Table of mean nearest-neighbour distance, electron affinity and surface energy for films with (001) faces

This table summarises the mean nearest-neighbour distance, electron affinity and surface energy of 7 films with (001) faces. Each value comes from a PBE calculation run in the unnamed code.

```
crystal,crystal structure,film,mean nearest-neighbour distance (Å),electron affinity (eV),surface energy (J/m²)
PbSe(001),rock salt,6.2 Å,2.829,3.206,0.1
HfO2(001),P2_1/c,5.3 Å,1.989,2.751,1.1
CaBr2(001),rutile,8.8 Å,2.809,2.401,0.3
YSc2N3(001),Cmcm,4.7 Å,2.140,2.393,0.9
RbCl(001),rock salt,16.7 Å,3.324,1.304,0.1
YTaO4(001),P2_1,5.4 Å,2.034,1.214,1.7
RbF(001),rock salt,23.0 Å,2.846,0.800,0.1
```

The surface energy and the mean nearest-neighbour distance broadly move in opposite directions: crystals with a higher surface energy mostly show a smaller mean nearest-neighbour distance. YTaO4(001) and HfO2(001) go against this tendency. YTaO4(001) has the higher surface energy (1.7 J/m² against 1.1 J/m²), yet its mean nearest-neighbour distance is larger (2.034 Å against 1.989 Å).